**Values of densities of states near the Fermi level calculated for crystals that contain tellurium**

Listed below are the densities of states near the Fermi level of 14 crystals that contain tellurium, as calculated with SCAN using GPAW. The structures used here were obtained from a previous relaxation with r2SCAN. The mean atomic mass is not a calculated quantity. It follows directly from the chemical formula.

```json
[
  {"crystal": "Au2HgSnTe2S2", "structure": "Fmm2", "DOS within 0.2 eV of the Fermi level (states/eV per atom)": 0.09, "mean atomic mass (u)": 129.1},
  {"crystal": "ZnPbTe2", "structure": "R-3m", "DOS within 0.2 eV of the Fermi level (states/eV per atom)": 0.15, "mean atomic mass (u)": 131.9},
  {"crystal": "ZnGeTe2", "structure": "P4/mmm", "DOS within 0.2 eV of the Fermi level (states/eV per atom)": 0.23, "mean atomic mass (u)": 98.3},
  {"crystal": "Cd4TeSe3", "structure": "Pm-3m", "DOS within 0.2 eV of the Fermi level (states/eV per atom)": 0.23, "mean atomic mass (u)": 101.8},
  {"crystal": "K2TeBrF6", "structure": "Fm-3m", "DOS within 0.2 eV of the Fermi level (states/eV per atom)": 0.38, "mean atomic mass (u)": 40.0},
  {"crystal": "GaAgTeSe", "structure": "P4mm", "DOS within 0.2 eV of the Fermi level (states/eV per atom)": 0.38, "mean atomic mass (u)": 96.0},
  {"crystal": "HgZnTe2", "structure": "P4/mmm", "DOS within 0.2 eV of the Fermi level (states/eV per atom)": 0.39, "mean atomic mass (u)": 130.3},
  {"crystal": "Ga2TeS", "structure": "R-3m", "DOS within 0.2 eV of the Fermi level (states/eV per atom)": 0.42, "mean atomic mass (u)": 74.8},
  {"crystal": "GaAuTeSe", "structure": "P4mm", "DOS within 0.2 eV of the Fermi level (states/eV per atom)": 0.43, "mean atomic mass (u)": 118.3},
  {"crystal": "Y2SbTe2S", "structure": "P-3m1", "DOS within 0.2 eV of the Fermi level (states/eV per atom)": 0.53, "mean atomic mass (u)": 97.8},
  {"crystal": "HgTe", "structure": "rock salt", "DOS within 0.2 eV of the Fermi level (states/eV per atom)": 0.58, "mean atomic mass (u)": 164.1},
  {"crystal": "Cu2TeS", "structure": "I-42d", "DOS within 0.2 eV of the Fermi level (states/eV per atom)": 0.65, "mean atomic mass (u)": 71.7},
  {"crystal": "GeTe2", "structure": "rutile", "DOS within 0.2 eV of the Fermi level (states/eV per atom)": 0.83, "mean atomic mass (u)": 109.3},
  {"crystal": "FeTe", "structure": "NiAs type", "DOS within 0.2 eV of the Fermi level (states/eV per atom)": 0.87, "mean atomic mass (u)": 91.7}
]
```

The mean atomic mass does not follow the density of states near the Fermi level in any clear way for these crystals.